Computed net spin moments per atom for a set of crystals that contain vanadium

Table 1 gives calculated values of net spin moments per atom for 10 crystals that contain vanadium. The calculations used PBE and were run in CP2K 2026.2. Before these calculations, all structures had been relaxed with PBEsol. The mean atomic mass is included for reference. It is obtained from the formula rather than computed.

```json
[
  {"crystal": "VFe", "structure": "Cmmm", "net moment per atom (μB)": 0.000, "mean atomic mass (u)": 53.4},
  {"crystal": "VPb3", "structure": "Pm-3n", "net moment per atom (μB)": 0.792, "mean atomic mass (u)": 168.1},
  {"crystal": "Hf2TiVO8", "structure": "Cm", "net moment per atom (μB)": 0.083, "mean atomic mass (u)": 48.6},
  {"crystal": "VSi3", "structure": "Pm-3n", "net moment per atom (μB)": 0.315, "mean atomic mass (u)": 33.8},
  {"crystal": "V2Ni9W", "structure": "R3m", "net moment per atom (μB)": 0.000, "mean atomic mass (u)": 67.8},
  {"crystal": "TaV2C3", "structure": "P-62c", "net moment per atom (μB)": 0.320, "mean atomic mass (u)": 53.1},
  {"crystal": "Nb3VO8", "structure": "C222", "net moment per atom (μB)": 0.060, "mean atomic mass (u)": 38.1},
  {"crystal": "TiNb2VO8", "structure": "Cm", "net moment per atom (μB)": 0.175, "mean atomic mass (u)": 34.4},
  {"crystal": "VAlSe3", "structure": "R32", "net moment per atom (μB)": 0.400, "mean atomic mass (u)": 63.0},
  {"crystal": "TaNbV2O8", "structure": "P-4m2", "net moment per atom (μB)": 0.319, "mean atomic mass (u)": 42.0}
]
```

VFe and TaV2C3 have nearly the same mean atomic mass, 53.4 u and 53.1 u. Their net spin moments per atom differ clearly, at 0.000 μB and 0.320 μB. Within this table, the mean atomic mass and the net spin moment per atom show no evident correlation. The calculations do not establish that all of these crystals can be made. Several exist only as theoretical structures.